# Crystals of four elements: calculated maximum zone-centre phonon frequency without LO shift, minimum optical phonon frequency and volume per atom

For this part of the work we calculated the maximum zone-centre phonon frequency without LO shift, minimum optical phonon frequency and volume per atom of 9 crystals of four elements, using SevenNet-0 as implemented in SevenNet 0.13.0, and the results are collected in the table below.

| crystal | structure | max. phonon at Γ, no LO shift (cm⁻¹) | min. optical phonon at Γ (cm⁻¹) | volume per atom (Å³) |
|---|---|---|---|---|
| LiScN2O7 | C2 | 1126.8 | −442.40 | 10.2 |
| CdSi2GeO7 | C2 | 987.9 | 37.20 | 11.3 |
| ScInSi2O7 | C2 | 1106.3 | 119.40 | 12.1 |
| Ca2TiSnO6 | Fm-3m | 843.7 | −217.59 | 12.6 |
| ZnAgAsO4 | I-4 | 769.5 | 50.89 | 15.6 |
| AlGaIn2S6 | P-6m2 | 383.8 | −66.02 | 21.6 |
| K2TaVS6 | P4/mmm | 350.6 | −280.72 | 21.8 |
| Gd2GaAu2Sb | P-6m2 | 179.1 | −56.32 | 23.4 |
| Rb2MoAsP | Immm | 207.0 | 35.17 | 27.0 |

In most cases, the crystals whose volume per atom is larger are those whose maximum zone-centre phonon frequency without LO shift is lower. The comparison between ScInSi2O7 and CdSi2GeO7 runs the other way. Although the volume per atom of ScInSi2O7 is larger, at 12.1 Å³ against 11.3 Å³, its maximum zone-centre phonon frequency without LO shift is higher, at 1106.3 cm⁻¹ against 987.9 cm⁻¹.

If we group together the 5 crystals that contain oxygen, their mean volume per atom comes to 12.4 Å³, while the other crystals average 23.4 Å³. The largest volume per atom in the table belongs to Rb2MoAsP (27.0 Å³), and the smallest to LiScN2O7 (10.2 Å³). For the phonon frequencies collected here, a negative number marks an imaginary frequency. When one appears, the structure in this form is not a stable one.